# Minimum direct gaps across crystals of three elements

For 8 crystals of three elements, we calculated the minimum direct gaps. The calculations used HSE06+D3(BJ) and were carried out in the unnamed code. Before these calculations, the structures had already been relaxed with PBEsol. The mean atomic mass comes from the formula alone, not from the calculations.

| crystal | structure | mean atomic mass (u) | minimum direct gap (eV) |
|---|---|---|---|
| HfSiO4 | F-43m | 45 | 6.3 |
| ZrHfO4 | P-4m2 | 56 | 6.1 |
| HfTiO4 | P-42_1m | 48 | 4.1 |
| SnSiO4 | Cmmm | 35 | 4.0 |
| LaNbO4 | P-4m2 | 49 | 3.5 |
| Na3AgO2 | R-3m | 35 | 2.9 |
| BiVO4 | P4/nbm | 54 | 2.4 |
| LiBiO3 | R-3c | 53 | 1.8 |

There is no clear link between the mean atomic mass and the minimum direct gap in these crystals. HfSiO4 has the largest minimum direct gap in the table. The smallest belongs to LiBiO3. Split the table in two. The 3 crystals that contain hafnium average 5.5 eV in minimum direct gap, and the remaining ones average 2.9 eV.